**Crystals of space group P6_3/mmc that contain sulfur: band gap and mean nearest-neighbour distance**

I computed band gap and mean nearest-neighbour distance for 9 crystals of space group P6_3/mmc that contain sulfur with LDA, using VASP 6.6.1. The results are in the table. Unlike the other columns, the mean atomic mass needs no calculation. The formula gives it.

```
crystal  band gap (eV)  mean atomic mass (u)  mean nearest-neighbour distance (Å)
BaS                2.3                  84.7                                3.036
NaNbS2             0.6                  45.0                                2.542
Hf2S               0.0                 129.7                                2.577
AlS                1.4                  29.5                                2.297
TaS2               0.0                  81.7                                2.448
AlInS3             1.2                  47.6                                2.399
NbS2               0.0                  52.3                                2.458
Zr2S               0.0                  71.5                                2.601
WS2                0.9                  82.7                                2.391
```

The band gap and the mean nearest-neighbour distance show no clear connection here.